# Crystals of space group Cmc2_1 that contain selenium: density and volume per atom from calculation

Using UPET, the density and volume per atom of the 12 crystals of space group Cmc2_1 that contain selenium collected in this table were computed with PET-OMat-S. Mean atomic masses were obtained from the formulas and are not outputs of the calculations.

| crystal | density (g/cm³) | mean atomic mass (u) | volume per atom (Å³) |
|---|---|---|---|
| Cs2Se3 | 4.1 | 100.55 | 40.93 |
| Ba2YInSe5 | 5.2 | 97.03 | 31.07 |
| MgCd2Se3 | 4.7 | 81.01 | 28.87 |
| MgCd2Se2S | 4.4 | 73.19 | 27.50 |
| Cd3SeS2 | 4.9 | 80.05 | 27.36 |
| LaTaSe4 | 6.6 | 105.96 | 26.76 |
| GeSnSe2 | 5.5 | 87.32 | 26.47 |
| Mg3Se2S | 2.8 | 43.82 | 25.58 |
| Mg2ZnSe2S | 3.4 | 50.67 | 24.50 |
| MgZn2Se2S | 4.1 | 57.51 | 23.49 |
| Na6ZnSe2S2 | 2.7 | 38.67 | 23.45 |
| Cu2GeSe2S | 5.1 | 64.95 | 21.04 |

Across the table, the volume per atom ranges from 21.04 Å³ for Cu2GeSe2S to 40.93 Å³ for Cs2Se3. In most cases, a higher mean atomic mass goes together with a larger volume per atom. Compared with MgCd2Se3, LaTaSe4 has a higher mean atomic mass (105.96 u vs. 81.01 u) and still a smaller volume per atom (26.76 Å³ vs. 28.87 Å³), contrary to the trend. Averaged over the 7 entries that contain sulfur, the volume per atom is 24.70 Å³, whereas the remaining crystals average 30.82 Å³.